The following 9 crystals of space group C2/m were calculated with MACE-MPA-0+D3(BJ), using MACE. For each crystal the table shows the Young's modulus and transverse speed of sound.

```
crystal       Young's modulus (GPa)  transverse speed of sound (km/s)
Ca2MgHg3O6                     55.3                               1.7
Mg2ZnCdSe2S2                  103.0                               2.9
Ca2TaBiO6                     136.1                               2.8
Ce3TiO8                       147.6                               2.8
AlInO3                        171.8                               3.5
La2LuAlO6                     176.7                               3.0
MgSiO3                        177.8                               4.3
ScGaO3                        178.4                               3.9
Sc5InN6                       367.0                               5.4
```

Of all the crystals listed, Sc5InN6 has the highest transverse speed of sound, at 5.4 km/s. The lowest value belongs to Ca2MgHg3O6, at 1.7 km/s. The transverse speed of sound and the Young's modulus tend to go together in this table: a higher transverse speed of sound usually comes with a higher Young's modulus. Mg2ZnCdSe2S2 and Ce3TiO8 go against this trend. Mg2ZnCdSe2S2 has the higher transverse speed of sound of the two (2.9 km/s against 2.8 km/s), yet its Young's modulus (103.0 GPa) is lower than that of Ce3TiO8 (147.6 GPa).